I calculated the electronic permittivity and maximum zone-centre phonon frequency without LO shift of 14 crystals of space group P3m1 that contain nitrogen with PBEsol, using VASP, and collected the results in the table below.

```
crystal,electronic relative permittivity,"max. phonon at Γ, no LO shift (cm⁻¹)"
TiZnN2,12.35,698.3
ScInBN3,11.25,716.7
Sc3Ga2InN6,9.57,656.6
YInN2,9.50,523.2
Sc3Al2InN6,9.32,698.5
Sc2GaN3,6.78,667.5
ScGa2N3,6.51,688.5
LuCuNCl,6.36,636.8
YAl2GaN4,6.08,786.4
ScAl2GaN4,5.63,769.7
Al3InN4,5.38,807.0
Al5InN6,5.11,838.3
AlB3N4,4.89,1204.1
Al5GaN6,4.74,841.8
```

In this table AlB3N4 reaches the highest maximum zone-centre phonon frequency without LO shift, 1204.1 cm⁻¹, while YInN2 has the lowest maximum zone-centre phonon frequency without LO shift, 523.2 cm⁻¹. The maximum zone-centre phonon frequency without LO shift and the electronic permittivity tend to run against each other: where the maximum zone-centre phonon frequency without LO shift is higher, the electronic permittivity is mostly lower. ScInBN3 has a higher maximum zone-centre phonon frequency without LO shift than LuCuNCl (716.7 cm⁻¹ against 636.8 cm⁻¹), yet its electronic permittivity is higher (11.25 against 6.36). The tendency likewise fails for TiZnN2 against YInN2. The maximum zone-centre phonon frequency without LO shift is higher for TiZnN2 (698.3 cm⁻¹) than for YInN2 (523.2 cm⁻¹), while the electronic permittivity is higher for TiZnN2 (12.35) than for YInN2 (9.50). Averaged over the 7 crystals that contain aluminium, the maximum zone-centre phonon frequency without LO shift is 849.4 cm⁻¹. For the rest it is 655.4 cm⁻¹.